I ran SevenNet-0 calculations in SevenNet for 18 crystals that contain titanium, and the table collects the resulting volume per atom and density.

| crystal | structure | volume per atom (Å³) | density (g/cm³) |
|---|---|---|---|
| TiTaNbN3 | Imm2 | 10.5 | 9.544 |
| HfTi2N3 | R32 | 10.6 | 8.271 |
| YTiAl2O6 | P-3m1 | 11.0 | 4.324 |
| ZrTi2GeO8 | P-1 | 11.1 | 4.829 |
| HfTi2WO8 | Pm | 11.6 | 6.976 |
| TiF2 | fluorite | 11.7 | 4.068 |
| TiSiC2 | P3m1 | 11.7 | 3.547 |
| HfTi2SnO8 | Imm2 | 11.7 | 6.155 |
| Ti2TaCo8W | R3m | 12.3 | 10.456 |
| SrTiO3 | P4mm | 12.4 | 4.931 |
| TiNiCu2 | F-43m | 12.7 | 7.663 |
| BaTiO3 | cubic perovskite | 13.1 | 5.893 |
| Ti2AlN | R-3m | 13.3 | 4.263 |
| TiRh | P4/mmm | 15.1 | 8.316 |
| TiSi3O8 | C2 | 18.1 | 1.984 |
| TiMo2SnS8 | C2/m | 20.7 | 4.102 |
| TiGeSe4 | Cmmm | 24.1 | 5.007 |
| TiSnSe4 | Imma | 25.6 | 5.212 |

Knowing the volume per atom of a crystal in this table does not help much in guessing its density. Density is nothing more than the mean atomic mass divided by the volume per atom. For masses in u and volumes in Å³, multiplying by 1.6605 turns this into g/cm³. On average, the volume per atom is 19.3 Å³ for the 3 crystals that contain tin and 13.3 Å³ for the rest.